Summary of computed bulk modulus and mean nearest-neighbour distance for crystals that contain indium

Calculations with SevenNet-0, carried out in SevenNet, gave the bulk modulus and mean nearest-neighbour distance of 11 crystals that contain indium shown in the table.

| crystal | structure | bulk modulus (GPa) | mean nearest-neighbour distance (Å) |
|---|---|---|---|
| KInPt | half-Heusler | 40.16 | 3.007 |
| In4Ni3Cu2Ag2Pd5 | Cm | 128.53 | 2.717 |
| In3TlP4 | P3m1 | 53.94 | 2.575 |
| Al2In2SbAs3 | R3m | 50.93 | 2.575 |
| In3AsPN | Imm2 | 60.54 | 2.413 |
| ScInO3 | cubic perovskite | 124.40 | 2.209 |
| Lu3InO6 | Pm | 145.25 | 2.152 |
| Sc2In4O9 | Cm | 156.74 | 2.148 |
| YAl2InN4 | C2/m | 192.11 | 2.128 |
| Sc3InO6 | R3 | 163.71 | 2.090 |
| TaInO4 | P2/c | 163.42 | 1.980 |

On the whole, the mean nearest-neighbour distance and the bulk modulus moved in opposite directions: crystals whose mean nearest-neighbour distance was larger mostly had a lower bulk modulus. The trend was broken by In4Ni3Cu2Ag2Pd5 and In3AsPN: although the mean nearest-neighbour distance was larger for In4Ni3Cu2Ag2Pd5 (2.717 Å) than for In3AsPN (2.413 Å), the bulk modulus of In4Ni3Cu2Ag2Pd5 was higher, at 128.53 GPa against 60.54 GPa.

These results do not indicate whether every crystal can be made. Some of the structures exist only as theoretical proposals.